This table gives the band gap and minimum optical phonon frequency of 12 crystals that contain cerium as calculated with PBEsol in VASP 6.6.1. Unlike the other columns, the mean atomic mass needs no calculation. It is fixed by the chemical formula.

| crystal | structure | band gap (eV) | min. optical phonon at Γ (cm⁻¹) | mean atomic mass (u) |
|---|---|---|---|---|
| RbCeSeO | Pmm2 | 0.0 | 51.04 | 80 |
| CePdSn | half-Heusler | 0.2 | 119.82 | 122 |
| Ce2YO3 | P-3m1 | 0.0 | 118.06 | 70 |
| LaCe2O3 | P-3m1 | 0.0 | 109.09 | 78 |
| CaCeSbO | P4/nmm | 0.0 | 61.72 | 79 |
| Ce2TiO6 | P-3m1 | 1.1 | -253.73 | 47 |
| CeCu2Si2 | I4/mmm | 0.0 | 86.49 | 65 |
| CeO2 | fluorite | 2.0 | 279.76 | 57 |
| CeSeO | half-Heusler | 1.0 | 58.53 | 78 |
| CeSO | half-Heusler | 1.2 | 137.39 | 63 |
| BaNaCeAsO6 | F-43m | 1.7 | 37.09 | 47 |
| SrCeAlO4 | I4mm | 0.0 | 114.31 | 46 |

No crystal here exceeds CeO2 in minimum optical phonon frequency, which reaches 279.76 cm⁻¹, and none falls below Ce2TiO6, which comes to -253.73 cm⁻¹. For this set of crystals, knowing the minimum optical phonon frequency says little about the band gap.

By convention, the table gives imaginary phonon frequencies as negative values. A structure with an imaginary frequency is not stable in the form in which it was computed.